For 8 crystals of space group P-4m2, the table reports maximum atomic spin moment and band gap on the k-point mesh as obtained from calculations with PBE+U. These calculations were carried out in VASP. Gaps under 0.1 eV are given as zero.

```
crystal       max. spin moment of an atom (μB)  gap on the k-point mesh (eV)
Eu2Zr2Si3Sb5                              6.75                          0.00
Eu4Au7Sn9                                 6.75                          0.00
Eu2Ga5Cu3                                 6.72                          0.00
Eu2AuPd3Si4                               6.69                          0.00
Zn3Fe8CoO16                               4.31                          1.32
Be3Fe8CoO16                               4.28                          1.05
Cr8Fe3CoO16                               3.70                          2.19
CsK3Mn2F12                                2.97                          3.37
```

The mean band gap on the k-point mesh is 0.00 eV over the 4 crystals that contain europium. Over all other crystals it is 1.98 eV. The data show a tendency for the band gap on the k-point mesh and the maximum atomic spin moment to move in opposite directions. A crystal with a larger band gap on the k-point mesh mostly has a smaller maximum atomic spin moment. A counterexample is found in Zn3Fe8CoO16 and Be3Fe8CoO16. With 1.32 eV against 1.05 eV, Zn3Fe8CoO16 has the larger band gap on the k-point mesh. With 4.31 μB against 4.28 μB, its maximum atomic spin moment is still larger than that of Be3Fe8CoO16.